## Volume per atom and density of crystals of space group I2_12_12_1

This table gathers calculated volume per atom and density for 10 crystals of space group I2_12_12_1. The calculations were done in VASP with PBE. The column with the mean atomic mass needs no calculation, since the formula fixes it.

| crystal | volume per atom (Å³) | density (g/cm³) | mean atomic mass (u) |
|---|---|---|---|
| InAgTeS | 29.77 | 5.3 | 95.6 |
| CdSnAsP | 27.78 | 5.0 | 84.3 |
| SiSn | 27.57 | 4.4 | 73.4 |
| AlGaSbP | 25.18 | 4.1 | 62.4 |
| InAuIN | 25.15 | 7.5 | 113.2 |
| AlGa3As2P2 | 22.22 | 4.2 | 56.0 |
| GaCuAsF | 21.48 | 4.4 | 56.8 |
| GaCuSeS | 20.87 | 4.9 | 61.1 |
| InBAsP | 19.40 | 5.0 | 57.9 |
| AlGaPN | 15.34 | 3.8 | 35.4 |

The density spans from 3.8 g/cm³ for AlGaPN to 7.5 g/cm³ for InAuIN. Crystals with a higher mean atomic mass mostly have a higher density as well. SiSn and InBAsP go against this. Although SiSn has the higher mean atomic mass of the two, 73.4 u against 57.9 u, its density is lower, 4.4 g/cm³ against 5.0 g/cm³. The comparison between SiSn and InBAsP is settled by volume. With 27.57 Å³ per atom against 19.40 Å³, the atoms of SiSn are spread out enough that, despite their greater mass, its density ends up lower, since density is the mean atomic mass divided by the volume per atom. The 3 crystals that contain indium have a mean density of 5.9 g/cm³, the others one of 4.4 g/cm³.